This table gives 14 crystals that contain oxygen with their density, volume per atom and formation energy, calculated in SevenNet 0.13.0 with SevenNet-0. The mean atomic mass column comes from the formula, not from the calculations.

```
crystal,mean atomic mass (u),density (g/cm³),volume per atom (Å³),formation energy (eV/atom)
Hf2SiPbO8 (P3m1),60.02,3.56,28.00,-2.46
TaNbO5 (I4mm),50.55,4.31,19.48,-2.62
ZrSi3O8 (C2),25.29,2.22,18.95,-2.89
BaSrCu4O4 (I-4m2),54.31,5.61,16.08,-1.38
Ag5HgSbO6 (P-31c),73.67,8.09,15.11,-0.52
ZrSn2Pb3O9 (P-3m1),72.95,8.44,14.35,-1.76
Si4GeSnO12 (C2),27.54,3.19,14.31,-2.38
LiZr2SbO6 (P4/mmm),40.71,4.81,14.04,-2.30
ZnCd5O6 (P-3m1),60.29,7.66,13.06,-1.08
LaMgAlO4 (I4mm),36.31,4.82,12.52,-2.46
GaAgSn2O6 (R3),51.10,6.89,12.32,-1.37
ZrHfSn2O8 (P222),52.93,7.53,11.67,-2.49
Zr3HfO8 (C2/m),48.35,7.13,11.25,-3.36
BaHfAl2O6 (I-42m),46.58,7.04,10.98,-2.94
```

Crystals with a higher mean atomic mass mostly have a higher density, with some exceptions. One exception: the mean atomic mass of Hf2SiPbO8 is higher than that of BaHfAl2O6, 60.02 u against 46.58 u, yet its density, 3.56 g/cm³, is lower than 7.04 g/cm³. The volume per atom is 28.00 Å³ for Hf2SiPbO8 and 10.98 Å³ for BaHfAl2O6. This outweighs the heavier atoms of Hf2SiPbO8, so Hf2SiPbO8 is the less dense of the two. ZrSn2Pb3O9 has the highest density at 8.44 g/cm³. ZrSi3O8 has the lowest density at 2.22 g/cm³. Density averages 2.99 g/cm³ over the 3 crystals that contain silicon and 6.58 g/cm³ over the remaining ones.